Listed here are 16 crystals that contain magnesium with their band gaps. The values come from calculations with RPBE, run in SIESTA. The crystal structures had been relaxed with PBEsol before these calculations. Being fixed by the formula, the mean atomic mass is listed for reference and was not calculated.

| crystal | band gap (eV) | mean atomic mass (u) |
|---|---|---|
| MgCO3 (R-3c) | 5.08 | 17 |
| Sr2MgB2O6 (C2/m) | 4.97 | 29 |
| Mg5ZnO6 (C2/m) | 3.80 | 24 |
| MgScGaO4 (R3m) | 3.44 | 29 |
| Mg6ScAl2GaO12 (Pm) | 3.34 | 23 |
| Mg3AlGaO6 (R3m) | 3.17 | 24 |
| Mg2HfTiO6 (I4mm) | 3.10 | 37 |
| MgTa2O6 (P4_2/mnm) | 2.90 | 54 |
| MgZn3CdS5 (R3m) | 2.12 | 49 |
| Mg5HgS6 (P3m1) | 1.80 | 43 |
| MgZn3O4 (Cm) | 1.67 | 36 |
| MgCd3O4 (P3m1) | 0.32 | 53 |
| Mg2ZnSi2 (P2/c) | 0.00 | 34 |
| Mg2Sn (P6_3/mmc) | 0.00 | 56 |
| Mg10AlAs (Amm2) | 0.00 | 29 |
| Mg2ZnSn2 (P2/c) | 0.00 | 70 |

The 10 crystals that contain oxygen have a mean band gap of 3.18 eV. The others average 0.65 eV. Crystals with a larger band gap tend to have a lower mean atomic mass. Compared with Mg10AlAs, MgTa2O6 has a larger band gap, 2.90 eV against 0.00 eV. Even so, its mean atomic mass of 54 u is higher than that of Mg10AlAs, 29 u.